The table below contains 11 point defects in crystals that contain oxygen. For each of them it gives the change in volume per atom and distance to the site's neighbours, which were calculated with MACE-MPA-0 using MACE 0.3.16.

```
crystal	crystal structure	defect	change in volume (%)	mean distance to neighbours (Å)
Ba3ZrSn2O9	P4/mmm	K-doped, cell of 30 atoms	-0.379	3.0231
Sr4Sb2O	I4/mmm	12.5% Bi	-1.369	2.4415
Ti4Bi2O11	C2/m	Sb-doped, cell of 34 atoms	0.316	2.3430
La5YO9	P3m1	20% Zr	-5.270	2.3175
PbTiO3	P4mm	Bi-doped, cell of 30 atoms	0.374	2.2882
Sr2LaRuO6	R-3	Hf-doped, cell of 40 atoms	-3.946	2.1020
Au2O3	Fdd2	5.56% N	0.432	1.9901
Li2TiWO6	R3	Mo-doped, cell of 40 atoms	0.003	1.9631
Li2IrReO6	R-3	25% Zn	1.761	1.9293
SiGeO4	P-42_1m	6.25% N	0.630	1.8342
Ba3BAsO3	P6_3/mmc	16.7% F	0.446	1.4814
```

The largest change in volume per atom in the table belongs to Li2IrReO6 with 25% Zn, at 1.761 %. The smallest belongs to La5YO9 with 20% Zr, at -5.270 %. The distance to the site's neighbours and the change in volume per atom tend to run in opposite directions here: a larger distance to the site's neighbours usually comes with a smaller change in volume per atom. Not every pair follows the trend. K-doped Ba3ZrSn2O9, whose distance to the site's neighbours is larger than that of La5YO9 with 20% Zr (3.0231 Å versus 2.3175 Å), has a change in volume per atom of -0.379 %, which is larger than the -5.270 % found for La5YO9 with 20% Zr. With a distance to the site's neighbours of 2.3175 Å for La5YO9 with 20% Zr and 2.2882 Å for Bi-doped PbTiO3, the two are close in this respect. Their change in volume per atom, however, differs clearly, at -5.270 % against 0.374 %.